Computed outward shift of the neighbours and maximum shift of a host atom for point defects in crystals that contain oxygen

The table below lists the outward shift of the neighbours and maximum shift of a host atom of 14 point defects in crystals that contain oxygen, as calculated with rigid-ion Morse in LAMMPS.

| crystal | crystal structure | defect | mean outward shift of neighbours (Å) | max. shift of a host atom (Å) |
|---|---|---|---|---|
| Mg3Zn5O8 | Pm | Mg-on-Zn antisite (site 2 of 5), cell of 32 atoms | 0.023 | 0.026 |
| ZrTi3O8 | Cm | Zr-on-Ti antisite (site 3 of 3), cell of 36 atoms | 0.102 | 0.145 |
| Mg3Zn2O5 | R-3m | Mg-on-Zn antisite, cell of 40 atoms | 0.013 | 0.013 |
| MgZnO2 | C2 | Mg-on-Zn antisite (site 2 of 3), cell of 36 atoms | 0.022 | 0.024 |
| ScAl3O6 | P-3m1 | Sc-on-Al antisite (5-fold site), cell of 40 atoms | 0.136 | 0.169 |
| Mg2Zn3O5 | I-4m2 | Mg-on-Zn antisite (site 1 of 2), cell of 50 atoms | 0.025 | 0.026 |
| ScCrO3 | R3c | Sc-on-Cr antisite, cell of 40 atoms | 0.041 | 0.054 |
| SiGeSn2O8 | I-4 | Si-on-Sn antisite (8-fold site), cell of 24 atoms | -0.033 | 0.342 |
| Mg3ZnO4 | P-6m2 | Zn-on-Mg antisite (site 1 of 2), cell of 32 atoms | -0.017 | 0.019 |
| Zr3GeO8 | I-42m | Zr-on-Ge antisite, cell of 48 atoms | 0.271 | 0.276 |
| SnSiO4 | Cmmm | Si-on-Sn antisite, −1% biaxial strain in the (001) plane, cell of 24 atoms | -0.145 | 0.184 |
| Mg3MnO4 | C2/m | Mg-on-Mn antisite, cell of 32 atoms | -0.034 | 0.039 |
| SiGeO4 | I4_1md | Si-on-Ge antisite, cell of 48 atoms | -0.040 | 0.044 |
| ZrTiO4 | I-4m2 | Ti-on-Zr antisite, cell of 30 atoms | -0.088 | 0.134 |

The largest outward shift of the neighbours in the table belongs to the Zr-on-Ge antisite in Zr3GeO8 (0.271 Å). The smallest belongs to the Si-on-Sn antisite in SnSiO4 (-0.145 Å). Comparing maximum shift of a host atom with outward shift of the neighbours across the table does not reveal a consistent trend. The 3 crystals that contain silicon have a mean outward shift of the neighbours of -0.073 Å, compared with 0.045 Å for the remaining crystals.